MACE 0.3.16 calculations at the MACE-MPA-0 level supplied the density and volume per atom of the 15 crystals that contain silicon collected here. The mean atomic mass is not a calculated result. It follows directly from the chemical formula.

| crystal | structure | mean atomic mass (u) | density (g/cm³) | volume per atom (Å³) |
|---|---|---|---|---|
| CaPd2Si2 | I4/mmm | 61.82 | 5.795 | 17.71 |
| SiC | Pmma | 20.05 | 3.105 | 10.72 |
| Li2ZnSi3 | P3m1 | 27.25 | 2.877 | 15.73 |
| Na2Zn2SiSe | P4mm | 47.30 | 3.739 | 21.01 |
| TaSiC2 | Pmm2 | 58.26 | 8.460 | 11.44 |
| LaRu2Si2 | I4/mmm | 79.44 | 7.339 | 17.97 |
| CeFeSi | P4/nmm | 74.68 | 6.887 | 18.01 |
| Mg2Zn2SiSnO8 | Imm2 | 32.44 | 4.900 | 10.99 |
| Zr2Si3Ge | Amm2 | 56.56 | 5.531 | 16.98 |
| Si3GeO8 | R3m | 23.74 | 2.163 | 18.23 |
| Ta5Si3 | I4/mcm | 123.63 | 13.020 | 15.77 |
| FeSiPb | Ima2 | 97.04 | 9.324 | 17.28 |
| Zr2SiGeO8 | P3m1 | 34.26 | 2.312 | 24.61 |
| SiSnS4 | P2 | 45.84 | 2.935 | 25.93 |
| Ni4Pd4Si5Ge3 | Pm | 63.67 | 7.543 | 14.02 |

Across the table, densities run from 2.163 g/cm³ for Si3GeO8 to 13.020 g/cm³ for Ta5Si3. Crystals with a higher density tend to have a higher mean atomic mass as well. SiC and Zr2SiGeO8 do not fit the pattern. The density of SiC, 3.105 g/cm³, is higher than that of Zr2SiGeO8, 2.312 g/cm³, but its mean atomic mass is lower: 20.05 u versus 34.26 u. Each atom of Zr2SiGeO8 occupies 24.61 Å³, each atom of SiC only 10.72 Å³. Since density equals mean atomic mass divided by volume per atom, this difference in volume is enough to make Zr2SiGeO8 the less dense crystal despite its heavier atoms.